**Maximum atomic spin moment and gap between filled and empty levels of point defects in crystals that contain aluminium**

This table holds maximum atomic spin moment and gap between filled and empty levels for 13 point defects in crystals that contain aluminium. The values come from mBJ calculations in VASP. Geometries were relaxed with r2SCAN in a preceding step.

```
crystal    crystal structure                                            defect  max. spin moment of an atom (μB)  gap between filled and empty levels (eV)
Al4InN5                 R-3m                  N interstitial, cell of 41 atoms                             0.267                                     0.000
Al3AsPN                 Imm2                 As interstitial, cell of 31 atoms                             0.306                                     0.510
CaTaAlO5                C2/c                        Hg-doped, cell of 32 atoms                             0.403                                     0.797
AlGaO3                   R32                                           16.7% F                             0.516                                     0.596
AlGa5N6                 P31m                                           5.56% C                             0.317                                     0.000
Al4In2P5N                 Cm  P-on-Al antisite (site 3 of 4), cell of 24 atoms                             0.000                                     0.000
Al3SbP2                   Cc         P vacancy (site 2 of 2), cell of 35 atoms                             0.064                                     0.179
AlAs             zinc blende               Al-on-As antisite, cell of 54 atoms                             0.170                                     0.000
AlBO3                   R-3c                                           4.17% P                             0.471                                     3.164
Al4GeO8                 C2/m        Al vacancy (4-fold site), cell of 25 atoms                             0.789                                     2.577
AlGa2N3                 Imm2                      Al vacancy, cell of 29 atoms                             0.539                                     0.945
YAl3O6                    R3                                          16.7% Ge                             0.455                                     0.949
Al5InN6                   Cm        Al vacancy (site 1 of 5), cell of 35 atoms                             0.536                                     0.704
```

Gap between filled and empty levels and maximum atomic spin moment mostly rise together here. Compare AlBO3 with 4.17% P and the Al vacancy in AlGa2N3: the gap between filled and empty levels is 3.164 eV against 0.945 eV, the maximum atomic spin moment 0.471 μB against 0.539 μB, so AlBO3 with 4.17% P combines a larger gap between filled and empty levels with a maximum atomic spin moment that is smaller. The tendency also fails for YAl3O6 with 16.7% Ge and the Al vacancy in Al5InN6. Although the gap between filled and empty levels of YAl3O6 with 16.7% Ge is larger (0.949 eV against 0.704 eV), its maximum atomic spin moment is smaller (0.455 μB against 0.536 μB for the Al vacancy in Al5InN6). The maximum atomic spin moment averages 0.123 μB over the 3 crystals that contain phosphorus and 0.446 μB over all others. The Al vacancy in Al4GeO8 has the largest maximum atomic spin moment in the table (0.789 μB), and the P-on-Al antisite in Al4In2P5N has the smallest (0.000 μB).